## Table of maximum gap near the Fermi level and defect formation energy for point defects in crystals that contain sulfur

Listed are 10 point defects in crystals that contain sulfur. For each, maximum gap near the Fermi level and defect formation energy were calculated with PBE, using VASP.

```
crystal    crystal structure                                                                  defect  max. gap near the Fermi level (eV)  defect formation energy (eV)
Cd4HgS5                  R3m                                       Hg interstitial, cell of 31 atoms                               0.468                          2.11
Al5CuS8                F-43m                        S-on-Al antisite (6-fold site), cell of 28 atoms                               0.620                          4.95
Zn3TeSeS                P3m1  S vacancy, +0.75% biaxial strain in the (0001) plane, cell of 23 atoms                               0.661                          3.08
Zn4Te2SeS                 Cm                                      Zn-on-S antisite, cell of 32 atoms                               0.695                          3.76
WS2                        –                                W-on-S antisite, sheet, cell of 36 atoms                               0.715                          5.47
Cd4Se3S                P-43m                                             S vacancy, cell of 31 atoms                               1.081                          2.64
Mg4TeSeS2               P3m1                                     Te-on-Se antisite, cell of 32 atoms                               1.388                          1.01
GeS                        –                               S-on-Ge antisite, sheet, cell of 32 atoms                               1.465                          2.07
KSbS2                   C2/c                                            Sb vacancy, cell of 31 atoms                               1.609                          2.35
Sr4Se3S                Pm-3m                                             S vacancy, cell of 31 atoms                               1.977                          4.64
```

In this table, maximum gap near the Fermi level does not follow defect formation energy in any clear way. With defect formation energy values of 2.11 eV and 2.07 eV, the Hg interstitial in Cd4HgS5 and the S-on-Ge antisite in GeS are close in defect formation energy. Their maximum gap near the Fermi level differs clearly: 0.468 eV against 1.465 eV. The largest value of defect formation energy belongs to the W-on-S antisite in WS2 (5.47 eV), the smallest to the Te-on-Se antisite in Mg4TeSeS2 (1.01 eV). All defects are neutral, and defect energies are given relative to the pure elements as the source and sink of atoms.